**The density of states at the Fermi level, density, mean nearest-neighbour distance and formation energy of crystals that contain vanadium**

Below, the density of states at the Fermi level, density, mean nearest-neighbour distance and formation energy of 6 crystals that contain vanadium are shown. These values were obtained from LDA calculations in the unnamed plane-wave code.

\begin{tabular}{lrrrrr}
\hline
crystal & structure & DOS at the Fermi level (states/eV per atom) & density (g/cm³) & mean nearest-neighbour distance (Å) & formation energy (eV/atom) \\
\hline
VC & P6\_3/mmc & 0.684 & 5.199 & 1.963 & -0.38 \\
VC & NiAs type & 0.769 & 5.848 & 2.078 & -0.27 \\
TiVPb2Se6 & Pmm2 & 0.296 & 6.649 & 2.461 & -0.52 \\
VC & rock salt & 0.533 & 6.122 & 2.044 & -0.54 \\
TiVPb2S6 & Pmm2 & 0.324 & 5.532 & 2.341 & -0.81 \\
TiVPb2O6 & Pmm2 & 0.288 & 8.879 & 2.066 & -2.40 \\
\hline
\end{tabular}

On the whole, the formation energy is higher in crystals whose density of states at the Fermi level is higher. The trend is not without exceptions. VC (rock salt) is an exception. Its density of states at the Fermi level is higher than that of TiVPb2Se6 (0.533 states/eV per atom against 0.296 states/eV per atom). Yet its formation energy, −0.54 eV/atom, is lower than that of TiVPb2Se6, −0.52 eV/atom. Of all entries, the formation energy of VC (NiAs type) is highest (−0.27 eV/atom). That of TiVPb2O6 is lowest (−2.40 eV/atom).